### Survey of elastic constant C33, formation energy, Poisson's ratio and minimum optical phonon frequency across crystals that contain antimony

The table below gives the elastic constant C33, formation energy, Poisson's ratio and minimum optical phonon frequency of 8 crystals that contain antimony, calculated with PBEsol in SIESTA.

| crystal | structure | C33 (GPa) | formation energy (eV/atom) | Poisson's ratio | min. optical phonon at Γ (cm⁻¹) |
|---|---|---|---|---|---|
| Li2TaSbO6 | R3 | 268 | -2.21 | 0.20 | 178.05 |
| CaMg2Sb2 | P-3m1 | 69 | -0.74 | 0.23 | 81.79 |
| AlGa2SbAs2 | P3m1 | 126 | -0.26 | 0.26 | 46.01 |
| AlGaSbAs | P3m1 | 127 | -0.23 | 0.26 | 50.97 |
| Al3SbAs2 | P3m1 | 127 | -0.32 | 0.27 | 51.87 |
| CaZn2SbAs | P3m1 | 94 | -0.48 | 0.27 | 71.38 |
| In5Sb3As2 | I-4m2 | 65 | -0.11 | 0.30 | 32.70 |
| In2SbP | P3m1 | 103 | -0.08 | 0.30 | 36.38 |

- If the table is divided according to whether the crystals contain arsenic, the 5 that do have a mean Poisson's ratio of 0.27 and the rest 0.24.
- Crystals with a higher minimum optical phonon frequency tend, on the whole, to have a lower Poisson's ratio.
- An exception is Al3SbAs2 compared with AlGa2SbAs2: although the minimum optical phonon frequency of Al3SbAs2 is higher (51.87 cm⁻¹ against 46.01 cm⁻¹), its Poisson's ratio is higher (0.27 against 0.26).
- Likewise, CaZn2SbAs has a higher minimum optical phonon frequency than AlGaSbAs (71.38 cm⁻¹ and 50.97 cm⁻¹ respectively), whereas its Poisson's ratio, at 0.27, is higher than that of AlGaSbAs, at 0.26.